## Minimum direct gap, surface energy, ionisation energy and mean nearest-neighbour distance across films that contain sulfur

Take 17 films that contain sulfur. Their minimum direct gap, surface energy, ionisation energy and mean nearest-neighbour distance, as listed below, were obtained from PBEsol calculations in Quantum ESPRESSO 7.5.

| crystal | crystal structure | film | minimum direct gap (eV) | surface energy (J/m²) | ionisation energy (eV) | mean nearest-neighbour distance (Å) |
|---|---|---|---|---|---|---|
| ZnS(110) | zinc blende | 11.4 Å | 2.3 | 0.53 | 6.04 | 2.28 |
| ZnPbS2(11-20) | R3m | 7.8 Å | 1.9 | 0.31 | 5.23 | 2.39 |
| Zn3Cd2SeS4(11-20) | R3m | 7.9 Å | 1.9 | 0.40 | 5.95 | 2.35 |
| MgCd3Se2S2(010) | Cm | 8.4 Å | 1.8 | 0.41 | 6.02 | 2.48 |
| Zn3Hg2SeS4(11-20) | R3m | 5.9 Å | 1.8 | 0.34 | 5.96 | 2.32 |
| Pb5Se2S3(11-20) | R-3m | 4.2 Å | 1.7 | 0.27 | 4.82 | 2.73 |
| InS(001) | Pnnm | 3.9 Å | 1.5 | 0.19 | 5.56 | 2.52 |
| InCd2CuS4(100) | I-42m | 5.6 Å | 1.5 | 0.85 | 4.99 | 2.37 |
| CdS(10-10) | wurtzite | 10.7 Å | 1.4 | 0.39 | 5.93 | 2.47 |
| SnS2(001) | Fd-3m | 5.2 Å | 1.4 | 0.38 | 5.91 | 2.48 |
| BaZrS3(100) | Pnma | 14.2 Å | 1.2 | 0.58 | 5.96 | 2.58 |
| Hg5SeS4(100) | I-4m2 | 4.2 Å | 1.1 | 0.18 | 5.42 | 2.47 |
| Pb4TeSe2S(100) | C2/m | 14.2 Å | 1.0 | 0.48 | 5.31 | 2.85 |
| PbS(001) | rock salt | 14.7 Å | 0.7 | 0.27 | 4.31 | 2.83 |
| Pb4TeSeS2(100) | C2/m | 21.1 Å | 0.6 | 0.50 | 5.16 | 2.88 |
| CdPbS2(11-20) | R-3m | 6.0 Å | 0.5 | 0.58 | 4.66 | 2.59 |
| HgS(110) | zinc blende | 10.4 Å | 0.5 | 0.25 | 5.50 | 2.50 |

Now compare the mean nearest-neighbour distance with the minimum direct gap. Crystals whose mean nearest-neighbour distance is larger mostly have a smaller minimum direct gap. This is a tendency, not a strict rule. Not every pair follows this. For Pb5Se2S3(11-20), the mean nearest-neighbour distance is 2.73 Å, above the 2.47 Å of Hg5SeS4(100). But the minimum direct gap of Pb5Se2S3(11-20) is 1.7 eV, which is larger than the 1.1 eV of Hg5SeS4(100). Take the 4 crystals that contain zinc as one group. Their minimum direct gap averages 2.0 eV. Everything else averages 1.1 eV.